For 8 films that contain copper, we calculated the surface energy, density of states near the Fermi level and work function with r2SCAN in GPAW, and the results are collected below.

```
crystal,crystal structure,film,surface energy (J/m²),DOS within 0.2 eV of the Fermi level (states/eV per atom),work function (eV)
CuPt(100),C2/m,14.6 Å,2.0,0.772,4.74
SrCu2Sb2(100),P4/nmm,9.0 Å,0.7,0.419,4.08
CuAg(001),C2/m,17.2 Å,1.2,0.287,4.31
Zr2Cu(110),I4/mmm,6.8 Å,1.8,1.250,3.87
NiCu5(100),C2/m,3.8 Å,1.8,0.464,4.52
CuAuSnBi(11-20),P3m1,8.7 Å,0.6,0.410,4.49
NiCuSb2(10-10),P-3m1,14.0 Å,0.7,0.411,4.59
CoCuSn2(10-10),P-3m1,10.3 Å,1.2,0.703,4.39
```

There is a general tendency here: where the surface energy is higher, the density of states near the Fermi level is usually higher as well. Comparing CuAg(001) and SrCu2Sb2(100) shows an exception. The surface energy is higher for CuAg(001) (1.2 J/m²) than for SrCu2Sb2(100) (0.7 J/m²). The density of states near the Fermi level, however, is lower for CuAg(001) (0.287 states/eV per atom) than for SrCu2Sb2(100) (0.419 states/eV per atom). Zr2Cu(110) has the highest density of states near the Fermi level in the table, at 1.250 states/eV per atom, while CuAg(001) has the lowest density of states near the Fermi level, at 0.287 states/eV per atom.